Films that contain silicon: work function and density of states near the Fermi level

This update covers 12 films that contain silicon, with the work function and density of states near the Fermi level of each calculated with LDA in GPAW 26.7.0. For the geometry, we relied on structures relaxed earlier with PBEsol.

| crystal | crystal structure | film | work function (eV) | DOS within 0.2 eV of the Fermi level (states/eV per atom) |
|---|---|---|---|---|
| CaSi(100) | Cmcm | 13.5 Å | 3.611 | 0.53 |
| HfTiSi2(010) | – | 8 Å, Hf at the surface | 3.811 | 0.72 |
| Si2Sn9(001) | – | 9 Å, Si at the surface | 4.208 | 0.47 |
| NbSiC2(11-20) | R3m | 9.6 Å | 4.309 | 0.34 |
| AlMoSi(0001) | P3_212 | 11.0 Å | 4.338 | 0.66 |
| TaSi2(0001) | P6_422 | 4.4 Å | 4.573 | 0.62 |
| Ta3Si2Ge4(001) | C2 | 6.7 Å | 4.585 | 0.88 |
| NiSi2(111) | fluorite | 15.6 Å | 4.758 | 0.33 |
| TaSiAs(100) | P4/nmm | 7.0 Å | 4.778 | 0.63 |
| Ni3IrSi4(001) | – | 11 Å, Ir at the surface | 4.895 | 0.36 |
| Pt2SiGe(100) | – | 7 Å, Ge at the surface | 5.030 | 0.41 |
| BeCo2Si(110) | Heusler | 9.4 Å | 5.386 | 0.55 |

The density of states near the Fermi level ranges from 0.33 states/eV per atom for NiSi2(111) up to 0.88 states/eV per atom for Ta3Si2Ge4(001). Knowing the work function of a crystal in this table tells us little about its density of states near the Fermi level. Splitting the table, we find a mean density of states near the Fermi level of 0.71 states/eV per atom for the 3 crystals that contain tantalum and 0.49 states/eV per atom for the others.